Crystals of four elements: band gap, effective hole mass and effective electron mass

We ran PBE in CP2K on 10 crystals of four elements. What came out is the band gap, effective hole mass and effective electron mass you see in the table. The geometries here were relaxed with PBEsol first. These calculations used them as they were.

```
crystal       structure  band gap (eV)  hole mass (mₑ)  electron mass (mₑ)
MgZnW2O8             P2          3.087            2.26               1.735
NaTiCuN2          P-4m2          1.157            1.48               0.859
ScAlCu2O4          P312          2.153            4.03               0.663
LiHf2BiO6            R3          3.128            2.25               0.612
Y2Sc2InN5           R3m          0.591            0.42               0.340
Sr2HfPbO6         Fm-3m          2.799            1.28               0.334
Ta2Sn2Pb4O13       Imm2          1.421            1.21               0.318
ScAlBi2O6          I4/m          1.060            1.01               0.258
AlGaIn2Se6           Cm          0.982            0.58               0.252
MgZnCd2Te4       P222_1          1.274            0.23               0.097
```

Now compare the effective electron mass with the effective hole mass. A larger effective electron mass mostly comes with a larger effective hole mass. Here's an exception. The effective electron mass of Y2Sc2InN5, 0.340 mₑ, is larger than the 0.318 mₑ of Ta2Sn2Pb4O13. Even so, the effective hole mass of Y2Sc2InN5 is smaller: 0.42 mₑ, where Ta2Sn2Pb4O13 has 1.21 mₑ. For the effective electron mass, the two ends are MgZnW2O8 at 1.735 mₑ and MgZnCd2Te4 at 0.097 mₑ.